## Table of density, bulk modulus and Poisson's ratio for crystals of space group P4/mmm that contain copper

Below are 10 crystals of space group P4/mmm that contain copper with their density, bulk modulus and Poisson's ratio. The values come from MACE-MPA-0 calculations run in MACE 0.3.16.

| crystal | density (g/cm³) | bulk modulus (GPa) | Poisson's ratio |
|---|---|---|---|
| Ti2CuRh | 7.41 | 143.7 | 0.42 |
| CuMo | 9.53 | 232.0 | 0.39 |
| TiCu | 6.41 | 114.5 | 0.37 |
| V13Cu3 | 6.81 | 160.5 | 0.35 |
| La2InCu | 6.88 | 45.0 | 0.32 |
| CoCu | 8.88 | 162.7 | 0.31 |
| TaAl5CuW | 7.92 | 168.0 | 0.31 |
| Co3Cu | 8.91 | 177.9 | 0.29 |
| Al2CuRu3 | 8.70 | 207.0 | 0.28 |
| BaSrCuTeO2 | 5.88 | 59.3 | 0.27 |

The density mostly follows the bulk modulus. A higher bulk modulus usually comes with a higher density. TiCu and La2InCu go against this. Although TiCu has the higher bulk modulus of the two (114.5 GPa and 45.0 GPa), its density of 6.41 g/cm³ is lower than the 6.88 g/cm³ of La2InCu. The bulk modulus alone does not settle the density. V13Cu3 and CoCu are close in bulk modulus (160.5 GPa, 162.7 GPa) yet differ clearly in density (6.81 g/cm³, 8.88 g/cm³).